## Point defects in crystals that contain selenium and their calculated outward shift of the neighbours, maximum shift of a host atom and gap between filled and empty levels

The table below lists the outward shift of the neighbours, maximum shift of a host atom and gap between filled and empty levels of 14 point defects in crystals that contain selenium. All values were calculated with PBEsol in VASP 6.6.1.

| crystal | crystal structure | defect | mean outward shift of neighbours (Å) | max. shift of a host atom (Å) | gap between filled and empty levels (eV) |
|---|---|---|---|---|---|
| Zn3SeS2 | P3m1 | Se vacancy (site 1 of 2), cell of 35 atoms | -0.35 | 0.533 | 1.41 |
| MgZnCd4Se6 | Cm | Se vacancy (site 5 of 6), cell of 35 atoms | -0.34 | 0.670 | 1.35 |
| Cd6Se5S | P3m1 | S-on-Se antisite (site 3 of 5), cell of 36 atoms | -0.09 | 0.102 | 0.55 |
| Mg6Te4SeS | C2/m | Mg vacancy (site 1 of 2), cell of 35 atoms | 0.07 | 0.265 | 0.00 |
| AlTlSeS | R3m | Se-on-S antisite, cell of 28 atoms | 0.05 | 0.113 | 0.00 |
| Sb4Te5Se | – | Te vacancy (site 2 of 3), sheet, cell of 19 atoms | -0.07 | 0.213 | 0.25 |
| Sn3Se4S2 | – | Sn-on-Se antisite (site 2 of 2), sheet, cell of 27 atoms | 0.12 | 0.726 | 0.43 |
| CdHgTeSe | R3m | Te vacancy, cell of 27 atoms | -0.50 | 3.024 | 0.42 |
| KFeSe2 | C2/c | Fe vacancy, cell of 31 atoms | -0.17 | 0.695 | 0.09 |
| Cd2SeS | P-4m2 | Se vacancy, +1.5% biaxial strain in the (001) plane, cell of 31 atoms | -0.36 | 0.646 | 1.44 |
| PtSn3SeS7 | R3m | Pt-on-Sn antisite, cell of 24 atoms | -0.18 | 0.185 | 0.72 |
| ZrHfSe4 | I-4m2 | Se vacancy (next to 1 Hf and 2 Zr), cell of 29 atoms | 0.34 | 0.400 | 0.00 |
| ZnIn2Se4 | I-4 | In-on-Zn antisite, cell of 35 atoms | 0.17 | 0.167 | 0.00 |
| SrLi4Se2I2 | P4/mmm | Se vacancy, cell of 35 atoms | -0.09 | 0.218 | 0.22 |

Crystals with a larger outward shift of the neighbours tend to have a smaller gap between filled and empty levels. Compare the Sn-on-Se antisite in Sn3Se4S2 with the Fe vacancy in KFeSe2: although the Sn-on-Se antisite in Sn3Se4S2 has the larger outward shift of the neighbours, 0.12 Å as opposed to -0.17 Å, its gap between filled and empty levels (0.43 eV) is larger than that of the Fe vacancy in KFeSe2 (0.09 eV). Another case of this kind involves the Se vacancy in MgZnCd4Se6 and the Te vacancy in CdHgTeSe. Although the Se vacancy in MgZnCd4Se6 has the larger outward shift of the neighbours of the two, -0.34 Å compared with -0.50 Å, its gap between filled and empty levels of 1.35 eV is larger than the value of 0.42 eV found for the Te vacancy in CdHgTeSe. The outward shift of the neighbours spans from -0.50 Å for the Te vacancy in CdHgTeSe to 0.34 Å for the Se vacancy in ZrHfSe4.